Crystals of space group Fmm2 compared by band gap and formation energy

For 9 crystals of space group Fmm2, the table gives the band gap and formation energy that PBEsol calculations in CP2K yield.

```
crystal        band gap (eV)  formation energy (eV/atom)
AlGaAsP                1.097                     −0.4208
Al3GaSb2As2            0.435                     −0.2180
Ta3Co2Mo               0.000                     −0.2059
Li6Zn2Pt6GeSn          0.000                     −0.4213
Cs4Si3S3               0.000                     −0.5357
Hg2Pb2Te3Se            0.000                     −0.1032
NbWMoSi6               0.000                     −0.5148
Cs4Si3Se3              0.000                     −0.4748
Cs4Si3Te3              0.000                     −0.3412
```

The formation energy ranges from −0.5357 eV/atom for Cs4Si3S3 to −0.1032 eV/atom for Hg2Pb2Te3Se. Knowing the formation energy of a crystal in this table tells us little about its band gap. AlGaAsP and Li6Zn2Pt6GeSn have nearly the same formation energy (−0.4208 eV/atom and −0.4213 eV/atom) but clearly different band gaps (1.097 eV and 0.000 eV). In the series Cs4Si3S3 −0.5357 eV/atom, Cs4Si3Se3 −0.4748 eV/atom, Cs4Si3Te3 −0.3412 eV/atom, only one element changes, moving down its group, and the formation energy increases at every step. The mean formation energy is −0.4666 eV/atom among the 4 crystals that contain silicon, compared with −0.2738 eV/atom among the others.